Crystals of space group P4/mmm: c-axis phonon-limited resistivity at 300 K, elastic constant C11 and elastic constant C44

Please find below the c-axis phonon-limited resistivity at 300 K, elastic constant C11 and elastic constant C44 of 11 crystals of space group P4/mmm, which I calculated with PBEsol in the unnamed code.

| crystal | c-axis phonon-limited resistivity at 300 K (μΩ cm) | C11 (GPa) | C44 (GPa) |
|---|---|---|---|
| TaW2Mo3 | 5.0 | 509.33 | 113.53 |
| NbMo5 | 5.7 | 468.14 | 98.68 |
| TaMo7 | 7.2 | 428.39 | 103.25 |
| MgTaPt2 | 7.3 | 349.08 | 118.06 |
| TaAl2Ru3 | 9.3 | 429.72 | 107.99 |
| InCuAu2 | 10.0 | 168.25 | 45.18 |
| ZrHf3N4 | 12.7 | 493.44 | 122.51 |
| Ti2NiMo | 36.1 | 252.04 | 40.20 |
| Ti3Rh2Mo | 41.8 | 274.29 | 52.44 |
| KSrTi2O6 | 53.0 | 303.42 | 92.59 |
| NbCu2Ir | 60.1 | 295.43 | 81.06 |

The highest elastic constant C11 belongs to TaW2Mo3 (509.33 GPa), and the lowest elastic constant C11 to InCuAu2 (168.25 GPa). The elastic constant C11 and the elastic constant C44 tend to rise together: crystals with a higher elastic constant C11 mostly show a higher elastic constant C44. An exception can be seen in NbMo5, whose elastic constant C11 (468.14 GPa) is higher than that of MgTaPt2 (349.08 GPa), while its elastic constant C44 (98.68 GPa) is lower than that of MgTaPt2 (118.06 GPa). The mean elastic constant C11 is 276.58 GPa for the 3 crystals that contain titanium, against 392.72 GPa for the rest.